# Crystals of the CsCl type: Drude plasma energy and longitudinal speed of sound

Here we compare 9 crystals of the CsCl type. For each, the table gives the Drude plasma energy and longitudinal speed of sound. These were calculated with PBEsol, using the unnamed plane-wave code.

| crystal | Drude plasma energy (eV) | longitudinal speed of sound (km/s) |
|---|---|---|
| MgAu | 8.8 | 3.569 |
| InPd | 7.8 | 4.114 |
| AlNi | 7.2 | 6.768 |
| LiMg | 7.0 | 6.141 |
| ZrOs | 5.2 | 5.174 |
| CaPd | 4.7 | 3.947 |
| TiOs | 4.6 | 5.756 |
| HfOs | 4.5 | 4.705 |
| HfRu | 4.4 | 5.013 |

AlNi has the highest longitudinal speed of sound here, 6.768 km/s. MgAu has the lowest, 3.569 km/s. The Drude plasma energy does not follow the longitudinal speed of sound in any clear way. Neither rises nor falls with the other. Down one group, in the series TiOs 5.756 km/s, ZrOs 5.174 km/s, HfOs 4.705 km/s, the longitudinal speed of sound decreases steadily.